### Calculated volume per atom and density of crystals of three elements

The table below lists the volume per atom and density of 16 crystals of three elements, as calculated with PBE in VASP 6.6.1. The mean atomic mass is included for reference. It is determined by the formula, not by the calculations.

```
crystal           mean atomic mass (u)  volume per atom (Å³)  density (g/cm³)
Y2HfF (Cmmm)                      93.8                 22.67            6.873
AlGa2N2 (P4/mmm)                  38.9                 16.60            3.890
Sc4BP3 (Pm)                       35.4                 17.39            3.385
Sc2BP3 (Pm)                       32.3                 15.43            3.473
TbHgB4 (I4/mmm)                   67.1                 16.56            6.731
AlGa5As6 (P3m1)                   68.8                 23.66            4.826
AlIn3As4 (I-42m)                  83.9                 27.98            4.979
Ca2AsF (R-3m)                     43.5                 22.69            3.185
GaIn3As4 (C2)                     89.2                 28.13            5.268
Al4RuGe (P6/mmm)                  46.9                 15.91            4.899
Hf2SiO6 (C222)                    53.5                 20.79            4.269
In2SbN (P-6m2)                    91.4                 20.20            7.510
CdHgS2 (P-6m2)                    94.3                 27.23            5.749
Al3BAs2 (P4mm)                    40.3                 18.78            3.560
ScTi2O2 (P-3m1)                   34.5                 12.00            4.779
CaZr3N2 (P6/mmm)                  57.0                 17.03            5.554
```

In general, crystals with a larger volume per atom also have a higher mean atomic mass, although the relation is not strict. One exception is Sc4BP3, compared with Al4RuGe. Although the volume per atom of Sc4BP3 is larger (17.39 Å³ against 15.91 Å³), its mean atomic mass (35.4 u) is lower than that of Al4RuGe (46.9 u).